Calculated density and mean nearest-neighbour distance for crystals of space group Fm-3m

We calculated density and mean nearest-neighbour distance for 6 crystals of space group Fm-3m with vdW-DF3-opt1, using Quantum ESPRESSO 7.5, and put the results in the table below. The mean atomic mass follows directly from the chemical formula, so no calculation was needed for it.

| crystal | density (g/cm³) | mean atomic mass (u) | mean nearest-neighbour distance (Å) |
|---|---|---|---|
| Al7Cu | 3.388 | 32 | 2.797 |
| Cs2PtCl6 | 4.429 | 75 | 2.610 |
| Al7Pt | 5.146 | 48 | 2.798 |
| Ba2ZrSnO6 | 6.720 | 58 | 2.244 |
| Ba2HfNbO6 | 7.625 | 64 | 2.216 |
| AlCu7 | 8.399 | 59 | 2.545 |

The range of mean nearest-neighbour distance runs from 2.216 Å for Ba2HfNbO6 up to 2.798 Å for Al7Pt. Mean nearest-neighbour distance and density mostly pull in opposite directions in this table. It doesn't hold for Al7Pt compared with Al7Cu. Its mean nearest-neighbour distance is larger (2.798 Å against 2.797 Å), yet its density, at 5.146 g/cm³, is higher than that of Al7Cu, at 3.388 g/cm³.